The table lists Young's modulus and Debye temperature for 10 crystals that contain magnesium, calculated with PBEsol in the unnamed code.

```
crystal     structure  Young's modulus (GPa)  elastic Debye temperature (K)
NaMgBi         P4/nmm                  35.09                          180.7
MgGaInSe4         R3m                  42.88                          205.3
Mg2Cd2TeS3         Pm                  42.25                          223.4
CaMgBiF        P4/nmm                  57.56                          238.3
MgWS4            P2/c                  49.09                          242.1
MgZnCd2S4        P3m1                  53.41                          260.9
MgHfF6            R-3                  89.73                          388.5
NaMgP          P4/nmm                  58.17                          402.5
NaMgBO3          C2/c                  90.77                          525.8
MgF2             Pbcn                 123.73                          583.8
```

Of the crystals listed, MgF2 has the highest Young's modulus (123.73 GPa) and NaMgBi the lowest Young's modulus (35.09 GPa). A higher Young's modulus generally goes with a higher Debye temperature in this set. MgGaInSe4 departs from this. Its Young's modulus is higher than that of Mg2Cd2TeS3 (42.88 GPa against 42.25 GPa), yet its Debye temperature is lower (205.3 K against 223.4 K). For CaMgBiF and NaMgP, the Young's modulus is nearly equal (57.56 GPa, 58.17 GPa), whereas the Debye temperature is clearly not (238.3 K, 402.5 K).